Here are the mean nearest-neighbour distance and density for 7 crystals of space group P-3m1 that contain oxygen. All values were calculated with CHGNet 0.3.0, using the chgnet package.

| crystal | mean nearest-neighbour distance (Å) | density (g/cm³) |
|---|---|---|
| Li2ZnO2 | 1.991 | 4.107 |
| HfSiO4 | 1.754 | 3.317 |
| Gd2SO2 | 2.435 | 7.229 |
| Ba2CoCuO6 | 2.095 | 5.843 |
| ZnCd5O6 | 2.340 | 7.684 |
| Sr2MnSnO6 | 2.107 | 5.055 |
| Gd2SeO2 | 2.468 | 7.646 |

Of all the crystals here, Gd2SeO2 has the largest mean nearest-neighbour distance (2.468 Å), while HfSiO4 has the smallest (1.754 Å). There is a general tendency for the mean nearest-neighbour distance and the density to rise together, though not in every case. Gd2SO2 and ZnCd5O6 go against this. The mean nearest-neighbour distance of Gd2SO2 is larger (2.435 Å against 2.340 Å), but its density is lower than that of ZnCd5O6 (7.229 g/cm³ against 7.684 g/cm³).